Here we look at 13 crystals of two elements. Their mean nearest-neighbour distance, formation energy and Fermi velocity were calculated in VASP 6.6.1 with PBEsol+SOC, and the table below shows the results.

\begin{tabular}{lrrr}
\hline
crystal & mean nearest-neighbour distance (Å) & formation energy (eV/atom) & mean Fermi velocity (×10⁵ m/s) \\
\hline
TaRh (P4/mmm) & 2.770 & -0.469 & 6.17 \\
TaMo3 (Fm-3m) & 2.738 & -0.120 & 6.68 \\
LiIn (CsCl type) & 2.890 & -0.312 & 12.05 \\
VMo3 (Fm-3m) & 2.673 & -0.101 & 6.26 \\
TaGe (zinc blende) & 2.510 & 1.095 & 3.55 \\
BeAu (R-3m) & 2.502 & 0.022 & 8.77 \\
VRe (CsCl type) & 2.604 & -0.336 & 5.05 \\
Ag3Pd (Cu3Au type) & 2.829 & -0.048 & 8.73 \\
Ag3Pt (Cu3Au type) & 2.833 & 0.030 & 7.17 \\
CuPt (WC type) & 2.644 & -0.119 & 6.42 \\
TaAl3 (I4/mmm) & 2.709 & -0.322 & 3.30 \\
TiRu (CsCl type) & 2.636 & -0.753 & 6.87 \\
HfRu (CsCl type) & 2.773 & -0.791 & 6.71 \\
\hline
\end{tabular}

As for the formation energy, the two ends of the range are marked by TaGe with 1.095 eV/atom and by HfRu with -0.791 eV/atom. Knowing the mean nearest-neighbour distance of a crystal here tells you little about its formation energy, since the two show no clear connection. TaGe and BeAu have nearly equal mean nearest-neighbour distances, 2.510 Å and 2.502 Å, yet quite different formation energies, 1.095 eV/atom and 0.022 eV/atom.